The work function and surface energy of films that contain zinc from calculation

All values in the table were calculated with PBE in SIESTA and give the work function and surface energy of 11 films that contain zinc.

```
crystal	crystal structure	film	work function (eV)	surface energy (J/m²)
ZnCuSe2(11-20)	R3m	7.9 Å	5.7	0.40
ZnCuS2(11-20)	P3m1	5.6 Å	5.7	0.54
ZnIn2(101)	I4/mcm	6.6 Å	3.8	0.56
MgZn(001)	C2/m	9.2 Å	3.1	0.96
SrHfZn2(110)	P4/mmm	9.8 Å	1.9	0.99
Li2MgZnAg4(10-10)	R-3m	3.9 Å	3.1	1.01
Zn3Ag(11-20)	P-6m2	5.7 Å	4.0	1.31
ZnPd(101)	P4/mmm	17.7 Å	4.5	1.38
Zn2NiPd(110)	Pmmm	4.3 Å	4.3	1.54
Ti2ZnPd(110)	P4mm	9.0 Å	3.8	1.80
Mg2ZnCdO4(010)	Amm2	4.0 Å	4.4	2.95
```

In this set, the surface energy does not follow the work function in any clear way.